**A table of crystals that contain gallium and their Young's modulus, bulk modulus and volume per atom**

MACE 0.3.16 was used to compute the Young's modulus, bulk modulus and volume per atom of 13 crystals that contain gallium with MACE-MPA-0. The table collects the results. No calculation went into the mean atomic mass. The formula determines it.

| crystal | Young's modulus (GPa) | bulk modulus (GPa) | volume per atom (Å³) | mean atomic mass (u) |
|---|---|---|---|---|
| LuGaPb (Imma) | 43 | 38.1 | 25.26 | 151 |
| AlGaAg2Se4 (I-4) | 43 | 48.3 | 25.60 | 79 |
| Al2GaSb3As4P2 (Cm) | 55 | 52.6 | 24.58 | 71 |
| Ca3GaO (Pm-3m) | 78 | 53.2 | 22.24 | 41 |
| GaInAs2 (Cm) | 64 | 55.3 | 26.82 | 84 |
| Ga5In3SbAsP6 (Cm) | 86 | 67.0 | 24.40 | 67 |
| Al2Ga3SbP4 (R3m) | 93 | 76.3 | 22.29 | 51 |
| AlGa7C2O8 (P1) | 107 | 80.7 | 13.87 | 37 |
| Sc2Ga2P3N (I4/mmm) | 126 | 99.4 | 16.48 | 42 |
| Ga6CoIr (Pmn2_1) | 131 | 105.9 | 16.81 | 84 |
| Ga2GeO5 (C2/c) | 154 | 144.9 | 11.44 | 37 |
| AlGa2N3 (Cmc2_1) | 256 | 162.6 | 11.36 | 35 |
| Ga2Ni6B (P-62m) | 184 | 171.3 | 10.90 | 56 |

At the top for bulk modulus stands Ga2Ni6B, with 171.3 GPa. At the bottom stands LuGaPb, with 38.1 GPa. Crystals with a higher Young's modulus mostly have a higher bulk modulus as well. The rule is not strict, though. Ca3GaO and GaInAs2 go against the trend. The Young's modulus is 78 GPa for Ca3GaO and 64 GPa for GaInAs2. But the bulk modulus is 53.2 GPa for Ca3GaO and 55.3 GPa for GaInAs2, so it is lower for Ca3GaO.